We calculated the volume per atom and band gap of 9 crystals of space group I-4m2 that contain tellurium with PBEsol, using the unnamed code, and collect the values below. Unlike the other columns, the mean atomic mass comes from the formula and not from the calculations.

```
crystal,mean atomic mass (u),volume per atom (Å³),band gap (eV)
Zn5TeSe4,77.04,23.410,0.993
GeAs2Te2S2,77.40,23.857,0.000
GeSb2Te2S2,90.78,27.348,0.000
Mg5TeSe4,56.50,27.486,1.821
GeBi2Te2S2,115.70,29.014,0.000
ScGeSbTe4,107.11,29.448,0.000
Cd5Te3Se2,110.28,31.655,0.443
Cd3Te2Se,111.90,32.059,0.480
Mg2Hg3Te5,128.84,34.014,0.292
```

No crystal in the table exceeds the volume per atom of Mg2Hg3Te5, and none falls below that of Zn5TeSe4. The mean atomic mass and the volume per atom tend to move together. Where the mean atomic mass is higher, the volume per atom is mostly larger too. Compare GeAs2Te2S2 and Mg5TeSe4: the mean atomic mass is 77.40 u for GeAs2Te2S2 and 56.50 u for Mg5TeSe4, while the volume per atom is 23.857 Å³ and 27.486 Å³. Against the tendency, the volume per atom of GeAs2Te2S2 is smaller. The series GeAs2Te2S2 23.857 Å³, GeSb2Te2S2 27.348 Å³, GeBi2Te2S2 29.014 Å³ replaces one element by the next heavier one in its group. The volume per atom grows each time.

With PBEsol, calculated band gaps usually fall below measured values.